# Calculated volume per atom, density and minimum direct gap for crystals that contain zirconium

Listed below are 9 crystals that contain zirconium. Their volume per atom, density and minimum direct gap were calculated in VASP with PBEsol.

\begin{tabular}{lrrrr}
\hline
crystal & structure & volume per atom (Å³) & density (g/cm³) & minimum direct gap (eV) \\
\hline
KLaZr2O6 & P4/mmm & 13.918 & 5.446 & 3.18 \\
SrZr2PbO6 & I-42m & 13.844 & 6.876 & 3.38 \\
KSrZrNbO6 & P4/nmm & 13.462 & 5.019 & 1.01 \\
Ba3ZrTi2O9 & P4mm & 13.400 & 6.138 & 2.01 \\
Mg2ZrSnO6 & Fm-3m & 13.081 & 4.501 & 0.91 \\
ZrSi2C3 & I-4m2 & 12.168 & 4.172 & 0.21 \\
ZrSi3Ge2N8 & C2 & 10.961 & 4.683 & 1.85 \\
ZrHf2SiO8 & Pmm2 & 10.444 & 8.006 & 1.79 \\
ZrGeO4 & P4/nbm & 10.263 & 6.144 & 3.64 \\
\hline
\end{tabular}

ZrHf2SiO8 tops the table in density with 8.006 g/cm³, and ZrSi2C3 comes last with 4.172 g/cm³. Where density is higher, minimum direct gap is mostly larger as well. An exception is ZrHf2SiO8: its density is higher than that of KLaZr2O6 (8.006 g/cm³ against 5.446 g/cm³), yet its minimum direct gap is smaller (1.79 eV against 3.18 eV). For Ba3ZrTi2O9 and ZrGeO4, density is nearly equal at 6.138 g/cm³ and 6.144 g/cm³, yet minimum direct gap is 2.01 eV and 3.64 eV.